Calculated Fermi velocity and density of states near the Fermi level for crystals with the hcp structure

Listed here are 6 crystals with the hcp structure together with their Fermi velocity and density of states near the Fermi level. The values were computed with PBE in FLEUR. The structures used were those relaxed previously with r2SCAN, a separate method.

```
crystal	mean Fermi velocity (×10⁵ m/s)	DOS within 0.2 eV of the Fermi level (states/eV per atom)
Ta	4.972	1.274
Zr	2.886	1.019
Ru	6.423	0.819
Os	7.898	0.599
Al	14.936	0.405
Zn	14.869	0.188
```

Of all entries, Al has the highest Fermi velocity (14.936 ×10⁵ m/s) and Zr the lowest (2.886 ×10⁵ m/s). The data indicate that a lower density of states near the Fermi level is usually found alongside a higher Fermi velocity. Compared with Zr, Ta has a higher Fermi velocity, 4.972 ×10⁵ m/s against 2.886 ×10⁵ m/s. Its density of states near the Fermi level, however, is higher: 1.274 states/eV per atom against 1.019 states/eV per atom.